For 9 crystals of space group P3m1 that contain tungsten the density and lattice parameter a were computed with rVV10, using Quantum ESPRESSO, and the results are listed below. Keep in mind that the average atomic mass is simply worked out from the formula and involves no calculation of the crystal.

| crystal | mean atomic mass (u) | density (g/cm³) | a (Å) |
|---|---|---|---|
| Ti2TaW3 | 138 | 13.7 | 4.548 |
| W2Te3Se | 138 | 9.1 | 3.541 |
| WMoTe3S | 116 | 7.9 | 3.501 |
| W2Se3S | 106 | 8.6 | 3.310 |
| TaWMoS6 | 73 | 6.4 | 3.267 |
| TiWC | 81 | 10.6 | 3.022 |
| TiWN | 82 | 10.9 | 3.015 |
| WMoN2 | 77 | 10.5 | 2.956 |
| W2MoN3 | 84 | 11.5 | 2.946 |

- On the whole, the lattice parameter a rises along with the mean atomic mass: where the mean atomic mass is higher, the lattice parameter a is usually larger too.
- An example that does not fit is W2MoN3 against TaWMoS6: 84 u against 73 u in mean atomic mass, but 2.946 Å against 3.267 Å in lattice parameter a, so the lattice parameter a of W2MoN3 is smaller.
- If you take only the 3 crystals that contain nitrogen, their mean lattice parameter a is 2.972 Å. For the others it is 3.531 Å.
- At the top end of the lattice parameter a column sits Ti2TaW3 with 4.548 Å. At the bottom end sits W2MoN3 with 2.946 Å.